## Data for films that contain boron: mean nearest-neighbour distance, electron affinity and minimum direct gap

The following table contains calculated values of the mean nearest-neighbour distance, electron affinity and minimum direct gap for 12 films that contain boron. The calculations were carried out in VASP 6.6.1 with PBEsol.

```
crystal           crystal structure                    film  mean nearest-neighbour distance (Å)  electron affinity (eV)  minimum direct gap (eV)
Al2BAsP2(100)                  Imm2                   5.5 Å                                 2.11                     5.2                     0.40
BAs(110)                zinc blende                  10.1 Å                                 2.04                     4.8                     1.52
B2SbAs(11-20)                   R3m                   8.9 Å                                 2.09                     4.7                     0.49
BP(10-10)                         –   8 Å, B at the surface                                 1.90                     4.5                     1.64
Al2BAs3(010)                   Imm2                  17.1 Å                                 2.22                     4.2                     0.68
InBSbN(11-20)                  P3m1                   7.2 Å                                 1.82                     4.2                     0.35
AlBPN(11-20)                    R3m                   9.5 Å                                 1.72                     4.1                     1.23
Al2BAs2P(010)                     –  11 Å, P at the surface                                 2.17                     4.1                     0.74
AlBAsN(010)                      Cm                   5.3 Å                                 1.64                     3.9                     1.35
La3B3Se2O7(010)                   –  8 Å, Se at the surface                                 1.65                     3.5                     1.65
Al2GaB3N6(10-10)               P31m                   4.3 Å                                 1.58                     3.2                     1.93
LaBO3(010)                        –   8 Å, O at the surface                                 1.57                     2.8                     3.56
```

LaBO3(010) is found to have the largest minimum direct gap in the table (3.56 eV), while InBSbN(11-20) has the smallest (0.35 eV). A larger minimum direct gap tends to go with a smaller mean nearest-neighbour distance in this table. An exception is found in Al2BAs2P(010) and InBSbN(11-20): Al2BAs2P(010) has the larger minimum direct gap of the two (0.74 eV against 0.35 eV), yet its mean nearest-neighbour distance is larger than that of InBSbN(11-20) (2.17 Å against 1.82 Å). Averaged over the 6 crystals that contain arsenic, the minimum direct gap is 0.86 eV, and averaged over the others, 1.73 eV.